Mean nearest-neighbour distance, lattice parameter b, Fermi velocity and lattice parameter c across crystals of space group Pm, computed values

This report covers 6 crystals of space group Pm. Their mean nearest-neighbour distance, lattice parameter b, Fermi velocity and lattice parameter c were obtained from PBE calculations carried out with GPAW.

<table>
<tr><th>crystal</th><th>mean nearest-neighbour distance (Å)</th><th>b (Å)</th><th>mean Fermi velocity (×10⁵ m/s)</th><th>c (Å)</th></tr>
<tr><td>HfSiGe2</td><td>2.5349</td><td>4.03</td><td>4.1</td><td>7.136</td></tr>
<tr><td>Zn2PbSb</td><td>2.8024</td><td>4.16</td><td>9.4</td><td>5.615</td></tr>
<tr><td>Zn2SnPb</td><td>2.7898</td><td>4.17</td><td>11.2</td><td>5.659</td></tr>
<tr><td>Zn2PbBi</td><td>2.8258</td><td>4.23</td><td>9.5</td><td>5.703</td></tr>
<tr><td>ScNbVMo</td><td>2.7133</td><td>4.46</td><td>2.8</td><td>5.503</td></tr>
<tr><td>NbW2Mo</td><td>2.7630</td><td>4.52</td><td>7.4</td><td>5.319</td></tr>
</table>

Among these crystals, ScNbVMo has the lowest Fermi velocity, 2.8 ×10⁵ m/s, while Zn2SnPb has the highest Fermi velocity, 11.2 ×10⁵ m/s. If you compare two crystals from the table, the one with the larger mean nearest-neighbour distance usually also has the higher Fermi velocity. An example that breaks the trend is Zn2PbSb, which has a larger mean nearest-neighbour distance than Zn2SnPb (2.8024 Å and 2.7898 Å) but a Fermi velocity that is lower (9.4 ×10⁵ m/s and 11.2 ×10⁵ m/s). For the 3 crystals that contain lead, the Fermi velocity averages 10.0 ×10⁵ m/s, compared with 4.8 ×10⁵ m/s for all the others.